### Table of computed minimum direct gaps for crystals of space group P2/m that contain oxygen

Listed below are 17 crystals of space group P2/m that contain oxygen together with their minimum direct gaps. These quantities were computed with HSE06@PBE, and the calculations were run in GPAW. The calculations rest on crystal structures obtained beforehand by relaxation with PBE. The mean atomic mass given in the table is not a result of the calculations. It follows directly from the chemical formula.

\begin{tabular}{lrr}
\hline
crystal & mean atomic mass (u) & minimum direct gap (eV) \\
\hline
Mg7ZnO8 & 23 & 5.5 \\
BaSrAs4O12 & 40 & 5.0 \\
SrLi8MgB4O12 & 15 & 6.4 \\
BaSrSb4O12 & 50 & 4.5 \\
SiGe2SnO8 & 35 & 3.2 \\
SiGe3O8 & 31 & 3.7 \\
Si3GeO8 & 24 & 5.5 \\
TaSbO5 & 55 & 2.8 \\
SrCaLi8B4O12 & 16 & 6.3 \\
Mg5ZnO6 & 24 & 5.4 \\
ZrSi2GeO8 & 29 & 3.4 \\
NaLiIr2O4 & 60 & 3.0 \\
HfSn3O8 & 55 & 3.0 \\
GeSn3O8 & 46 & 2.3 \\
SiGeSn2O8 & 39 & 2.9 \\
BaSrBi4O12 & 70 & 2.6 \\
SiSn3O8 & 43 & 2.8 \\
\hline
\end{tabular}

- The mean atomic mass and the minimum direct gap vary largely in opposite directions: a higher mean atomic mass usually coincides with a smaller minimum direct gap.
- A counterexample is provided by BaSrSb4O12 and SiGeSn2O8. With a mean atomic mass of 50 u, BaSrSb4O12 exceeds the 39 u of SiGeSn2O8 in this respect, yet its minimum direct gap is larger: 4.5 eV, as opposed to 2.9 eV for SiGeSn2O8.
- The series BaSrAs4O12 5.0 eV, BaSrSb4O12 4.5 eV, BaSrBi4O12 2.6 eV, in which one element is exchanged for heavier members of its group, shows a minimum direct gap that decreases at each step.